The table below gathers 9 crystals of space group C2 and gives their transverse speed of sound and bulk modulus, all calculated with PET-OMat-S in UPET.

| crystal | transverse speed of sound (km/s) | bulk modulus (GPa) |
|---|---|---|
| Cd4Bi6ICl | 0.85 | 15 |
| Cu2B2Te3S | 2.70 | 77 |
| Si11Sn | 4.47 | 81 |
| Zn2Ge2As3P | 2.87 | 62 |
| SiGeSn2S8 | 2.07 | 15 |
| Zn2Sn2As3P | 2.46 | 55 |
| Zn2Pb2As3P | 1.99 | 49 |
| CoCu2SnS4 | 2.55 | 73 |
| NaFeP2S7 | 1.89 | 16 |

In most cases, the crystals with the higher bulk modulus are also the ones with the higher transverse speed of sound. Not every crystal follows suit. Although NaFeP2S7 exceeds SiGeSn2S8 in bulk modulus, with 16 GPa against 15 GPa, its transverse speed of sound of 1.89 km/s is lower than that of SiGeSn2S8, which is 2.07 km/s. The 4 crystals in the table that contain tin have a mean transverse speed of sound of 2.89 km/s, compared with 2.06 km/s for the rest. At one end of the range stands Si11Sn, whose transverse speed of sound of 4.47 km/s is the highest here. At the other end is Cd4Bi6ICl, with 0.85 km/s.